# Calculated band gap and effective hole mass of crystals that contain chlorine

The 16 crystals that contain chlorine below are listed with their band gap and effective hole mass, computed by LDA in CP2K. The atomic positions and cell shapes come from an earlier relaxation with PBEsol.

| crystal | band gap (eV) | hole mass (mₑ) |
|---|---|---|
| Cs2Sn2Br3Cl3 (P4mm) | 0.7 | 0.15 |
| Cs2AgSbCl6 (Fm-3m) | 1.0 | 0.34 |
| Cu2BrCl (Pmc2_1) | 0.4 | 0.49 |
| Zn4Cd2Hg2P4BrCl3 (Fmm2) | 1.2 | 0.53 |
| Zn4Cd2Hg2P4Br3Cl (Fmm2) | 1.2 | 0.62 |
| NaAgCl2 (P4/mmm) | 0.9 | 0.63 |
| Cs2Tl2I3Cl3 (R3m) | 0.5 | 0.65 |
| Mg2Ge2N3Cl3 (R3) | 1.7 | 0.95 |
| Cs4IClF2 (P4/mnc) | 3.6 | 0.97 |
| Cs4IClF2 (P4/mbm) | 3.7 | 1.01 |
| Cs4NiAs2Cl12 (R-3m) | 0.7 | 1.26 |
| CsMg2TlCl6 (P-6m2) | 4.2 | 1.63 |
| MgTlCl3 (P6_3/mmc) | 4.1 | 1.64 |
| CaH12Cl2O6 (P321) | 5.4 | 1.72 |
| Cs4MgAs2Cl12 (R-3m) | 3.0 | 1.76 |
| K2BrClO6 (R3m) | 4.2 | 2.17 |

Extremes of effective hole mass: maximum 2.17 mₑ (K2BrClO6), minimum 0.15 mₑ (Cs2Sn2Br3Cl3). Crystals with a larger band gap tend to have a larger effective hole mass. An exception is Cs2AgSbCl6: its band gap is larger than that of Cs2Tl2I3Cl3 (1.0 eV against 0.5 eV), yet its effective hole mass is smaller (0.34 mₑ against 0.65 mₑ). For the 4 members that contain magnesium, the mean effective hole mass is 1.49 mₑ. For all other members it is 0.88 mₑ.